For 9 crystals that contain cadmium, the net spin moment per atom and formation energy were calculated in VASP at the PBEsol level and are listed below.

| crystal | structure | net moment per atom (μB) | formation energy (eV/atom) |
|---|---|---|---|
| LuVCd | Fmm2 | 0.00 | 0.1419 |
| Cd13Fe | C2/m | 0.13 | 0.0584 |
| Zn4CdFeAu2 | R-3m | 0.29 | -0.0291 |
| MnCdTe2 | Pmmm | 0.00 | -0.0759 |
| CdNiO2 | P3m1 | 0.50 | -0.6865 |
| MgMnCd2S4 | Pm | 0.62 | -0.7678 |
| MnCdCu2Cl6 | R3 | 0.50 | -0.8233 |
| CdCuGeO4 | Pmc2_1 | 0.14 | -1.1857 |
| Mn2CdSnO6 | P-3m1 | 0.77 | -1.4882 |

At the top of the formation energy range sits LuVCd with 0.1419 eV/atom. At the bottom is Mn2CdSnO6 with -1.4882 eV/atom. Where net spin moment per atom is larger, formation energy is usually lower. One exception: CdNiO2 has the larger net spin moment per atom (0.50 μB against 0.14 μB for CdCuGeO4), yet its formation energy (-0.6865 eV/atom) is higher than that of CdCuGeO4 (-1.1857 eV/atom). Averaged over the 3 crystals that contain oxygen, the formation energy is -1.1201 eV/atom, against -0.2493 eV/atom for the rest.